### Calculated density and volume per atom for crystals of two elements

For 18 crystals of two elements, the density and volume per atom given here were computed with SevenNet-l3i5, using SevenNet 0.13.0. The column of mean atomic masses is derived from the formulas and is independent of the calculations.

| crystal | structure | density (g/cm³) | mean atomic mass (u) | volume per atom (Å³) |
|---|---|---|---|---|
| Al3S2 | R32 | 1.970 | 29.0 | 24.45 |
| Na2S | P6_3/mmc | 2.077 | 26.0 | 20.80 |
| SrAl4 | I4/mmm | 2.904 | 39.1 | 22.36 |
| YMg | CsCl type | 3.417 | 56.6 | 27.51 |
| Mg2Cu | P6_222 | 3.429 | 37.4 | 18.10 |
| TiH | P4_2/mmc | 4.073 | 24.4 | 9.96 |
| LuAl2 | cubic Laves | 6.521 | 76.3 | 19.43 |
| CoGe3 | P4_2/mnm | 6.695 | 69.2 | 17.16 |
| TiCo | CsCl type | 6.718 | 53.4 | 13.20 |
| AlFe3 | Fm-3m | 6.813 | 48.6 | 11.85 |
| NdCd | CsCl type | 7.380 | 128.3 | 28.88 |
| NiTe | NiAs type | 8.367 | 93.1 | 18.49 |
| NiGe | CsCl type | 8.460 | 65.7 | 12.89 |
| Ni3Sn4 | C2/m | 8.470 | 93.0 | 18.23 |
| PbSe | CsCl type | 8.841 | 143.1 | 26.88 |
| Cu3Sn | P6_3/mmc | 8.882 | 77.3 | 14.46 |
| NbW3 | Cmmm | 16.064 | 161.1 | 16.65 |
| Ir2Ru | CdI2 type | 18.752 | 161.8 | 14.33 |

The highest density in the set belongs to Ir2Ru (18.752 g/cm³), and the lowest belongs to Al3S2 (1.970 g/cm³). Crystals with a higher mean atomic mass tend to have a higher density as well, though the trend is not strict. Not every pair follows it, however. For SrAl4 the mean atomic mass is 39.1 u and for TiH it is 24.4 u, so SrAl4 has the higher mean atomic mass, but its density of 2.904 g/cm³ is lower than the 4.073 g/cm³ found for TiH. Although the atoms of SrAl4 are heavier, it is the less dense of the two because they take up more room, with a volume per atom of 22.36 Å³ against 9.96 Å³ for TiH.